Below are 9 crystals of space group I-4m2 with their effective electron mass and band gap. All values were calculated with r2SCAN using VASP. For the structures, we relied on a prior relaxation with PBEsol.

| crystal | electron mass (mₑ) | band gap (eV) |
|---|---|---|
| Cd5TeS4 | 0.132 | 0.959 |
| Al3Ga4SbAs6 | 0.095 | 1.163 |
| AlIn2Sb2P | 0.066 | 0.663 |
| Hf2TiSiO8 | 1.748 | 4.275 |
| MgZn2Se3 | 0.155 | 2.286 |
| Cd2HgSe2S | 0.061 | 0.531 |
| Hf2SiSnO8 | 0.568 | 4.150 |
| ScAl2N3 | 0.477 | 2.932 |
| LaV2InO8 | 1.868 | 2.858 |

The largest band gap in the table belongs to Hf2TiSiO8, at 4.275 eV, and the smallest band gap belongs to Cd2HgSe2S, at 0.531 eV. On the whole, a larger effective electron mass goes along with a larger band gap in this table. LaV2InO8 and Hf2SiSnO8 go against the trend. With 1.868 mₑ against 0.568 mₑ, LaV2InO8 has the larger effective electron mass, yet its band gap of 2.858 eV is smaller than the 4.150 eV of Hf2SiSnO8. The 3 crystals that contain oxygen have a mean band gap of 3.761 eV, the others one of 1.422 eV.

Calculations like these don't show whether all of these crystals can actually be made, and some of them exist only on paper.